## Computed volume per atom, band gap and density, crystals that contain phosphorus

This table holds volume per atom, band gap and density of 16 crystals that contain phosphorus, each computed with r2SCAN using the unnamed code.

\begin{tabular}{lrrr}
\hline
crystal & volume per atom (Å³) & band gap (eV) & density (g/cm³) \\
\hline
In5Sb2P3 (R3m) & 29.4 & 0.00 & 5.150 \\
Zn3In3AsP2Te3 (Cm) & 27.6 & 0.82 & 5.320 \\
InPSe2S2 (C2) & 27.0 & 2.23 & 3.772 \\
Al3Sb2P (P3m1) & 26.3 & 0.46 & 3.738 \\
In4SbP2N (Cm) & 24.7 & 0.00 & 5.524 \\
AlIn2P3 (Imm2) & 23.8 & 1.80 & 4.058 \\
In4SbPN2 (Cm) & 22.2 & 0.00 & 5.982 \\
AlGaInP3 (C222\_1) & 22.1 & 1.87 & 3.817 \\
Ga2SnPbAs2P2 (Cm) & 21.9 & 0.00 & 6.406 \\
GaIn3P4 (Pm-3m) & 19.9 & 0.00 & 5.620 \\
Zn3SiGe2P6 (C2) & 19.5 & 0.65 & 3.937 \\
Zn3P2 (P4\_2/nmc) & 18.3 & 0.68 & 4.689 \\
AlGa2BP4 (Pm) & 18.0 & 1.02 & 3.470 \\
Na4TiP2O9 (Cmme) & 12.9 & 3.23 & 2.792 \\
Al2Ga4PN5 (C2) & 12.4 & 1.43 & 4.847 \\
Ca2PH3O6 (P-62m) & 10.4 & 2.06 & 2.793 \\
\hline
\end{tabular}

Of all entries, Ga2SnPbAs2P2 has the highest density at 6.406 g/cm³, while Na4TiP2O9 has the lowest at 2.792 g/cm³. In most cases a higher density comes with a smaller band gap.

Al2Ga4PN5 and Al3Sb2P run against this: Al2Ga4PN5 has the higher density (4.847 g/cm³ against 3.738 g/cm³), yet its band gap is larger, 1.43 eV against 0.46 eV. Averaged over the 3 crystals that contain nitrogen, the density is 5.451 g/cm³, against 4.274 g/cm³ for the remaining ones. The density of InPSe2S2 is 3.772 g/cm³, that of Al3Sb2P is 3.738 g/cm³, nearly the same. The band gap is 2.23 eV for InPSe2S2 but 0.46 eV for Al3Sb2P.